## Minimum direct gaps for a set of crystals of three elements

The following values of the minimum direct gaps refer to 11 crystals of three elements and were obtained from HSEsol calculations performed with VASP 6.6.1. The structural parameters on which these values rest were obtained in an earlier relaxation with r2SCAN. The mean atomic mass is included for reference. It is derived from the composition, not calculated.

```json
[
  {"crystal": "Ga2Se2S", "structure": "Cm", "mean atomic mass (u)": 66, "minimum direct gap (eV)": 1.632},
  {"crystal": "Sc3InN4", "structure": "P4/mmm", "mean atomic mass (u)": 38, "minimum direct gap (eV)": 1.299},
  {"crystal": "CdGeP2", "structure": "I-42d", "mean atomic mass (u)": 62, "minimum direct gap (eV)": 1.601},
  {"crystal": "BaCu2Se2", "structure": "I4/mmm", "mean atomic mass (u)": 84, "minimum direct gap (eV)": 1.181},
  {"crystal": "SiPbAs2", "structure": "I-42d", "mean atomic mass (u)": 96, "minimum direct gap (eV)": 0.426},
  {"crystal": "IrHS2", "structure": "R3m", "mean atomic mass (u)": 64, "minimum direct gap (eV)": 2.597},
  {"crystal": "MgV2O6", "structure": "Fm-3m", "mean atomic mass (u)": 25, "minimum direct gap (eV)": 0.854},
  {"crystal": "AlInP2", "structure": "P-4m2", "mean atomic mass (u)": 51, "minimum direct gap (eV)": 2.054},
  {"crystal": "ZnCd4Se5", "structure": "I-4m2", "mean atomic mass (u)": 91, "minimum direct gap (eV)": 1.471},
  {"crystal": "Na2Hf3Cl8", "structure": "R3m", "mean atomic mass (u)": 67, "minimum direct gap (eV)": 1.125},
  {"crystal": "InBP2", "structure": "P-4m2", "mean atomic mass (u)": 47, "minimum direct gap (eV)": 0.464}
]
```

With 2.597 eV, IrHS2 shows the largest minimum direct gap of the set, while SiPbAs2, with 0.426 eV, shows the smallest. For this set of crystals, knowing the mean atomic mass gives little indication of the minimum direct gap.